For 9 crystals of four elements I calculated the density, formation energy and mean nearest-neighbour distance with PET-OMAD-S, using UPET 0.3.1, and the following table sets out the results. Unlike the other values, the mean atomic mass follows from the chemical formula and not from the calculations.

```
crystal      structure  density (g/cm³)  mean atomic mass (u)  formation energy (eV/atom)  mean nearest-neighbour distance (Å)
La2ZnAgSb4       P-4m2              7.7                117.26                       -0.71                                3.014
TaWMoAs3         P-6m2             11.7                114.25                       -0.26                                2.553
SnPbTeSe        P4/mmm              7.4                133.12                       -0.39                                3.097
Li2AlGaTe4         I-4              4.4                 77.62                       -0.62                                2.649
CaZn2BiSb         Pmmm              5.9                100.32                       -0.04                                2.702
AlGa2InAs4          Pm              5.0                 72.62                       -0.29                                2.476
Y3Al2BN6          P3m1              4.3                 34.63                       -1.03                                1.916
Al2In4Sb3P3       P3m1              4.8                 80.95                       -0.14                                2.564
ScPb2PS6         Fm-3m              5.6                 68.27                       -0.47                                2.455
```

As a rough rule, the higher the density, the higher the mean atomic mass, with some exceptions. Compare TaWMoAs3 and SnPbTeSe. The density is 11.7 g/cm³ for TaWMoAs3 and 7.4 g/cm³ for SnPbTeSe, the mean atomic mass 114.25 u and 133.12 u. Here the crystal with the higher density has the lower mean atomic mass, contrary to the trend. I find SnPbTeSe less dense than TaWMoAs3 even though its atoms are heavier. This follows entirely from the volume per atom, which is 29.96 Å³ for SnPbTeSe and 16.20 Å³ for TaWMoAs3. Likewise, ScPb2PS6 has a higher density than Li2AlGaTe4, at 5.6 g/cm³ compared with 4.4 g/cm³, while its mean atomic mass, 68.27 u, is lower than that of Li2AlGaTe4, which is 77.62 u. Why is Li2AlGaTe4 the less dense one despite its heavier atoms? Its volume per atom of 29.37 Å³ exceeds the 20.41 Å³ of ScPb2PS6, and that outweighs the extra mass. If we sort the table by density, Y3Al2BN6 comes at one end with 4.3 g/cm³ and TaWMoAs3 at the other with 11.7 g/cm³.